### Density and mean nearest-neighbour distance of crystals of three elements

Listed below are 16 crystals of three elements together with their density and mean nearest-neighbour distance. The values come from PBE calculations performed in SIESTA 5.4.2.

\begin{tabular}{lrrr}
\hline
crystal & structure & density (g/cm³) & mean nearest-neighbour distance (Å) \\
\hline
AlGaS3 & Cm & 3.21 & 2.3312 \\
K3SbSe4 & R3c & 3.46 & 2.8350 \\
Sc3AlN4 & P2\_1/m & 4.18 & 2.1809 \\
Zn4TeS3 & P-43m & 4.55 & 2.4089 \\
Ga3AlN4 & P-43m & 5.24 & 1.9359 \\
InAlN2 & P3m1 & 5.26 & 1.9749 \\
Cr2CuO4 & I4\_1/amd & 5.31 & 1.9809 \\
Cd4HgTe5 & Imm2 & 5.86 & 2.8710 \\
CdGeN2 & R3m & 6.17 & 1.9632 \\
SrPtAs & P6\_3/mmc & 8.14 & 2.7865 \\
CdAg2Sn & P3m1 & 8.62 & 2.9712 \\
ZnAlPt & half-Heusler & 9.04 & 2.5787 \\
PtIrO4 & Cmmm & 11.24 & 1.9851 \\
ZrHf4C5 & R-3m & 11.30 & 2.3316 \\
NbWMo & Fmm2 & 12.39 & 2.7444 \\
NiWGe & P4/nmm & 12.55 & 2.4414 \\
\hline
\end{tabular}

The highest density in the table belongs to NiWGe (12.55 g/cm³), and the lowest to AlGaS3 (3.21 g/cm³). In this set of crystals, the mean nearest-neighbour distance shows no clear dependence on the density.